We ran vdW-DF-C09 calculations in SIESTA on 7 crystals of space group R3, and what you see in the table are the resulting band gap, volume per atom and formation energy. The mean atomic mass is set by the formula alone, and the calculations don't enter into it.

```
crystal,band gap (eV),mean atomic mass (u),volume per atom (Å³),formation energy (eV/atom)
LaYScAlO6,4.53,39.57,11.7,-3.7358
LaLuAl2O6,4.86,46.38,10.5,-3.5813
Li2TaNbO6,3.40,38.37,10.6,-2.8895
ScAlBi2O6,1.71,58.59,13.2,-2.3121
Hf3Ge3N8,1.07,61.82,13.3,-0.9551
Ir4Si3Ge,0.00,115.72,13.7,-0.4844
Ge3Sn3N8,0.81,49.01,13.1,-0.0118
```

For volume per atom, the two ends are Ir4Si3Ge at 13.7 Å³ and LaLuAl2O6 at 10.5 Å³. Now compare mean atomic mass with volume per atom: crystals with a higher mean atomic mass mostly have a larger volume per atom too. Not every crystal fits, though. LaLuAl2O6 has a mean atomic mass of 46.38 u against 39.57 u for LaYScAlO6, but its volume per atom, at 10.5 Å³, is smaller than the 11.7 Å³ of LaYScAlO6.